# Crystals that contain boron and their computed mean nearest-neighbour distance, elastic constant C33 and Young's modulus

Calculations with PET-MAD-S 1.6 in UPET supply the mean nearest-neighbour distance, elastic constant C33 and Young's modulus of 10 crystals that contain boron, and the table collects the results.

```
crystal   structure  mean nearest-neighbour distance (Å)  C33 (GPa)  Young's modulus (GPa)
WMoB4           R3m                               1.9397        528                  455.6
YB2          P6/mmm                               2.1802        305                  296.1
NaBO2         I-42d                               1.6845        192                  236.9
AlB2AsP2       P3m1                               2.0360        301                  207.0
Ti3SiB2    P6_3/mmc                               2.2970        213                  184.2
GaBAsP         P3m1                               2.1546        268                  166.5
ScBSe3        I-4m2                               2.3282        148                  109.5
ZrBN2Cl       I-4m2                               1.7968        319                   95.5
VGe2B          P3m1                               2.1982        160                   83.5
InBSb2          R3m                               2.4264        136                   72.2
```

As a tendency, the crystals whose elastic constant C33 is higher show a smaller mean nearest-neighbour distance, even if a few do not fit. YB2 and NaBO2 run against this tendency. YB2 has the higher elastic constant C33 (305 GPa against 192 GPa), while its mean nearest-neighbour distance of 2.1802 Å is larger than the 1.6845 Å of NaBO2. Of all the crystals in the table, WMoB4 has the highest elastic constant C33, at 528 GPa, whereas InBSb2 has the lowest elastic constant C33, at 136 GPa.